We calculated the defect formation energy and density of states near the Fermi level of 8 point defects in crystals that contain nitrogen with PBE, running Quantum ESPRESSO, and the values are set out in the table below.

```
crystal,crystal structure,defect,defect formation energy (eV),DOS within 0.4 eV of the Fermi level (states/eV per atom)
Zr4C3N,R-3m,"N-on-C antisite (site 1 of 2), cell of 32 atoms",-1.7,0.20
AlGaAsN,R3m,"As vacancy, cell of 27 atoms",-0.5,0.13
WMo3N4,P-3m1,"Mo vacancy (site 2 of 2), cell of 31 atoms",-0.1,0.39
Hf4TiCN4,R3m,"C-on-N antisite (site 3 of 4), cell of 30 atoms",1.1,0.28
Hf2TiCN2,Imm2,"C-on-N antisite (site 2 of 2), cell of 30 atoms",1.6,0.29
ZrHfTiN3,P3m1,"N vacancy (next to 3 Hf and 3 Ti), cell of 23 atoms",2.9,0.40
MoN,P6_3/mmc,"C interstitial, −1% biaxial strain in the (0001) plane, cell of 33 atoms",3.6,0.39
B8PN7,Cm,"P-on-B antisite (site 4 of 8), cell of 48 atoms",7.8,0.01
```

No clear relation between the density of states near the Fermi level and the defect formation energy appeared in this table. Only neutral defects were considered, with energies defined for exchange of atoms with the pure elements.